Calculated maximum atomic spin moments across crystals that contain vanadium

We run FLEUR with PBEsol on 10 crystals that contain vanadium and report their calculated maximum atomic spin moments in the table. We take the crystal structures as relaxed with r2SCAN and do not relax them again. We derive the mean atomic mass from the formula, not from the calculations.

```
crystal   structure  max. spin moment of an atom (μB)  mean atomic mass (u)
VCrO3           R3c                              2.70                  30.2
VCu8         I4/mmm                              1.77                  62.1
VCo6Ge6      P6/mmm                              1.45                  64.6
Hf3V2N5        Immm                              1.24                  70.7
TiV3O8         P2/m                              1.04                  27.4
VO2          rutile                              0.91                  27.6
ZrHf2VO8       Cmmm                              0.89                  52.3
VPb2O4       I4/mmm                              0.80                  75.6
Sr2VO4       I4/mmm                              0.65                  41.5
Ti3VN4        Pm-3m                              0.47                  31.3
```

The maximum atomic spin moment reaches its maximum for VCrO3 (2.70 μB) and its minimum for Ti3VN4 (0.47 μB). Across the table, the maximum atomic spin moment gives no clear guide to the mean atomic mass.